For 19 point defects in crystals that contain nickel, the table gives the outward shift of the neighbours and defect formation energy calculated with MACE-MPA-0 in MACE 0.3.16.

```
crystal     crystal structure                                                               defect  mean outward shift of neighbours (Å)  defect formation energy (eV)
La2CdNiSb4              P-4m2                    Ni-on-Sb antisite (site 2 of 3), cell of 32 atoms                                 -0.18                          1.38
MgNiH2                 P4/mmm  Mg vacancy, +1% biaxial strain in the (001) plane, cell of 31 atoms                                 -0.11                          0.96
NiPtSi2                  P4mm                                  Ni-on-Pt antisite, cell of 32 atoms                                 -0.07                          0.34
Co2NiSi6               I4/mmm                                         Co vacancy, cell of 35 atoms                                 -0.07                          2.70
Ni4CuAuSn2               R-3m                                         Au vacancy, cell of 31 atoms                                 -0.06                          0.77
ScNiSb           half-Heusler                                  Sb-on-Sc antisite, cell of 48 atoms                                 -0.05                          3.11
CoNi3                  I4/mmm                           Ni vacancy (site 2 of 2), cell of 31 atoms                                 -0.03                          1.72
CoNiB2                   Amm2                                         Ni vacancy, cell of 23 atoms                                 -0.02                          1.37
NiCu7                   Fm-3m                  Ni-on-Cu antisite (next to 12 Cu), cell of 32 atoms                                 -0.01                          0.07
SrNi2Ge              P6_3/mmc                                  Ge-on-Ni antisite, cell of 32 atoms                                 -0.01                          0.05
Al5Co2Ni3                Cmmm          Ni-on-Al antisite (next to 6 Co and 2 Ni), cell of 40 atoms                                  0.02                          1.36
AlNi                CsCl type                                  Ni-on-Al antisite, cell of 32 atoms                                  0.03                         -0.42
Al3NiCuPt              I4/mmm                                  Al-on-Cu antisite, cell of 24 atoms                                  0.03                          0.80
V2CoNiSi2                 R3m           V-on-Si antisite (next to 1 Co and 3 Ni), cell of 24 atoms                                  0.04                          2.98
Co3NiSi8                Pm-3m                                         Si vacancy, cell of 23 atoms                                  0.04                          1.94
Co2NiS4                spinel                                         Co vacancy, cell of 27 atoms                                  0.06                          2.55
Ni3PtSi4                   Pm                    Pt-on-Ni antisite (site 2 of 3), cell of 32 atoms                                  0.07                         -0.18
CoNiPtSi3                 R3m                                  Pt-on-Ni antisite, cell of 24 atoms                                  0.11                         -0.25
Li2Mg4NiPt               R-3m                                  Mg-on-Pt antisite, cell of 32 atoms                                  0.14                          2.81
```

Defect formation energy shows no clear dependence on outward shift of the neighbours here. Of all entries, the Sb-on-Sc antisite in ScNiSb has the highest defect formation energy, at 3.11 eV, and the Ni-on-Al antisite in AlNi the lowest, at -0.42 eV.

For the defect energies, the defects are neutral and the reference for exchanged atoms is the pure elements.